### Maximum zone-centre phonon frequency without LO shift, linear thermal expansion coefficient at 300 K and volume per atom for a set of crystals that contain silicon

I calculated the maximum zone-centre phonon frequency without LO shift, linear thermal expansion coefficient at 300 K and volume per atom of 11 crystals that contain silicon with r2SCAN in VASP 6.6.1, and the results are in the table below.

```
crystal           max. phonon at Γ, no LO shift (cm⁻¹)  linear thermal expansion at 300 K (×10⁻⁶/K)  volume per atom (Å³)
BaSi2 (P4_332)                                     351                                        11.36                25.468
Co3PtSi4 (R3)                                      407                                        10.15                11.482
PtSi2 (fluorite)                                   302                                         8.34                15.962
ZrPdSi (Pnma)                                      360                                         8.26                16.427
ZrNiSi (Pnma)                                      399                                         8.19                14.852
NbPtSi (Pnma)                                      425                                         7.90                15.193
CrSi2 (P6_222)                                     491                                         7.29                11.587
MoSi2 (P6_222)                                     418                                         6.90                13.318
WSi2 (P6_222)                                      421                                         6.90                13.306
Si3Pb (Fmm2)                                       469                                         3.77                25.696
Si7Sn (Amm2)                                       495                                         3.27                21.734
```

As a rule, a higher maximum zone-centre phonon frequency without LO shift goes with a smaller linear thermal expansion coefficient at 300 K in this table, with some exceptions. Compare Co3PtSi4 and ZrPdSi: the maximum zone-centre phonon frequency without LO shift is higher for Co3PtSi4 (407 cm⁻¹, against 360 cm⁻¹), but the linear thermal expansion coefficient at 300 K is larger (10.15 ×10⁻⁶/K, against 8.26 ×10⁻⁶/K). The maximum zone-centre phonon frequency without LO shift is almost the same for CrSi2 and Si7Sn, 491 cm⁻¹ and 495 cm⁻¹, while the linear thermal expansion coefficient at 300 K differs clearly, 7.29 ×10⁻⁶/K against 3.27 ×10⁻⁶/K.